### Shear modulus, effective electron mass, Debye temperature and Poisson's ratio for a set of crystals that contain potassium

For 16 crystals that contain potassium we tabulate the shear modulus, effective electron mass, Debye temperature and Poisson's ratio. These are computed results, obtained with PBEsol using the unnamed code.

| crystal | shear modulus (GPa) | electron mass (mₑ) | elastic Debye temperature (K) | Poisson's ratio |
|---|---|---|---|---|
| K3I2Cl (P-3m1) | 7.12 | 0.36 | 153.2 | 0.279 |
| K2Na2I2O (I4/mmm) | 7.97 | 0.31 | 171.5 | 0.303 |
| K4CdAsP (R3m) | 8.23 | 0.25 | 183.8 | 0.288 |
| RbKAlAgF6 (F-43m) | 14.98 | 0.53 | 259.1 | 0.376 |
| KCuO (I4/mmm) | 14.99 | 0.52 | 260.4 | 0.309 |
| KNa2AsO4 (I-42m) | 20.49 | 0.45 | 346.4 | 0.295 |
| KInSe2 (R-3m) | 20.91 | 0.14 | 230.5 | 0.275 |
| KNaLi6Pb2O8 (P1) | 30.87 | 0.42 | 361.4 | 0.288 |
| KNaSb2O6 (R3) | 31.66 | 0.41 | 356.3 | 0.261 |
| KBiO2 (R-3m) | 39.79 | 0.34 | 311.4 | 0.273 |
| Rb2KTa2NbO9 (P3m1) | 40.79 | 0.53 | 347.3 | 0.367 |
| KAsO2 (R-3m) | 50.31 | 0.37 | 469.4 | 0.276 |
| Rb2KTa3O9 (P3m1) | 56.19 | 0.43 | 385.3 | 0.340 |
| KLaSn2O6 (P4/mmm) | 87.93 | 0.21 | 519.0 | 0.264 |
| CsRbK2Nb4O12 (I4/mmm) | 118.78 | 0.38 | 653.0 | 0.238 |
| RbKNb2O6 (P4/mmm) | 121.05 | 0.38 | 676.5 | 0.236 |

As a general trend, a crystal with a higher Debye temperature tends to have a higher shear modulus too. The trend does not hold for KCuO and KInSe2. Although the Debye temperature of KCuO is higher (260.4 K against 230.5 K), its shear modulus of 14.99 GPa is lower than the 20.91 GPa of KInSe2.

A further exception is KNaLi6Pb2O8, which has a higher Debye temperature than KBiO2 (361.4 K compared with 311.4 K) but a lower shear modulus (30.87 GPa compared with 39.79 GPa). For the shear modulus, the extremes are RbKNb2O6 (121.05 GPa) and K3I2Cl (7.12 GPa), the former being the highest and the latter the lowest.